**Crystals of two elements: band gaps**

With the unnamed code, the band gaps were computed at the PBE0 level for 13 crystals of two elements, which are collected in the following table. The mean atomic mass is not a calculated result but follows directly from the chemical formula.

```
crystal,band gap (eV),mean atomic mass (u)
GeSe2 (I-42d),3.23,76.86
InN (zinc blende),1.06,64.41
InSb (zinc blende),0.91,118.29
InAs (zinc blende),0.90,94.87
ZnO (wurtzite),3.22,40.69
SrO (CsCl type),5.06,51.81
PbO (zinc blende),1.74,111.60
Li2Te (antifluorite),3.84,47.16
NaH (rock salt),5.62,12.00
CaSe (rock salt),3.68,59.52
Si5Ge (P3m1),1.85,35.51
K2Se (antifluorite),3.69,52.39
BeO (wurtzite),10.24,12.51
```

The largest band gap in the table is found for BeO (10.24 eV), the smallest for InAs (0.90 eV). For most crystals in the table, a higher mean atomic mass is accompanied by a smaller band gap.

One deviation is found for K2Se and Si5Ge. The mean atomic mass is 52.39 u for K2Se and 35.51 u for Si5Ge, while the band gap is 3.69 eV and 1.85 eV, so the band gap of K2Se is larger despite its higher mean atomic mass. An additional exception is observed when SrO is compared with ZnO. The mean atomic mass of SrO is higher (51.81 u against 40.69 u), whereas its band gap (5.06 eV) is larger than that of ZnO (3.22 eV). Averaged over the 3 crystals that contain indium, the band gap is 0.96 eV. For the other crystals the average is 4.22 eV.